**Computed mean nearest-neighbour distance and work function, films with (11-20) faces**

SIESTA 5.4.2 was used with PBEsol to calculate the mean nearest-neighbour distance and work function of the 18 films with (11-20) faces tabulated below.

```
crystal           crystal structure                     film  mean nearest-neighbour distance (Å)  work function (eV)
NbN(11-20)                        –   7 Å, Nb at the surface                                 2.14                3.78
Al2InCu3(11-20)                   –   8 Å, In at the surface                                 2.51                3.92
Ag(11-20)                      R-3m                    5.7 Å                                 2.79                4.04
Bi(11-20)                      R-3m                    4.6 Å                                 3.06                3.94
CaGe2(11-20)                   R-3m                    8.0 Å                                 2.64                3.55
GaCuTe2(11-20)                 R-3m                    8.1 Å                                 2.67                4.69
ZnCu(11-20)                    R-3m                    5.2 Å                                 2.49                4.11
S(11-20)                      Pm-3m                    5.3 Å                                 2.43                5.20
Ti2AlCu3(11-20)                   –   8 Å, Al at the surface                                 2.46                4.15
Y(11-20)                        hcp                    7.2 Å                                 3.40                2.22
Li2F(11-20)               CdI2 type                    5.8 Å                                 1.89                1.93
ZrTiN2(11-20)                 P-6m2                    7.7 Å                                 2.07                3.06
Nb3Mo2N5(11-20)                   –   7 Å, Mo at the surface                                 2.12                4.41
Hf(11-20)                         –  10 Å, Hf at the surface                                 2.98                2.76
CaYAl4Si4(11-20)                  –    8 Å, Y at the surface                                 2.60                3.77
Sb(11-20)                      R-3m                   17.3 Å                                 2.87                4.36
CoNiAs2(11-20)                P-3m1                    7.2 Å                                 2.31                4.89
Ti2Cu3W(11-20)                    –    8 Å, W at the surface                                 2.42                4.01
```

The work function of a crystal here gives little indication of its mean nearest-neighbour distance. Of the crystals listed, Li2F(11-20) has the smallest work function (1.93 eV) and S(11-20) the largest (5.20 eV).